# Computed distance to the site's neighbours and maximum gap near the Fermi level: point defects in crystals that contain silicon

The table lists distance to the site's neighbours and maximum gap near the Fermi level for 10 point defects in crystals that contain silicon, calculated with r2SCAN in GPAW.

```
crystal  crystal structure                      defect  mean distance to neighbours (Å)  max. gap near the Fermi level (eV)
Si2PbC3             P6_3mc   N-doped, cell of 36 atoms                           1.7239                                0.23
SiC                 P6_3mc  Se-doped, cell of 32 atoms                           2.1211                                0.93
SiGe              wurtzite   P-doped, cell of 48 atoms                           2.3545                                0.53
Si                 diamond                     6.25% P                           2.3661                                0.31
Si2GeSn                R3m  Ga-doped, cell of 28 atoms                           2.4087                                0.22
Si3Ge                   Cm                      25% As                           2.4208                                0.36
SiGe3                 P3m1  Al-doped, cell of 36 atoms                           2.4536                                0.27
SiGe4                 C2/m                    16.7% As                           2.5048                                0.48
Si4Ge                   Cm  Mg-doped, cell of 30 atoms                           2.5730                                0.52
SiGe2                I-4m2  Sb-doped, cell of 30 atoms                           2.6296                                0.75
```

The largest distance to the site's neighbours belongs to Sb-doped SiGe2 (2.6296 Å), the smallest to N-doped Si2PbC3 (1.7239 Å). Between the maximum gap near the Fermi level and the distance to the site's neighbours of these crystals no clear connection appears.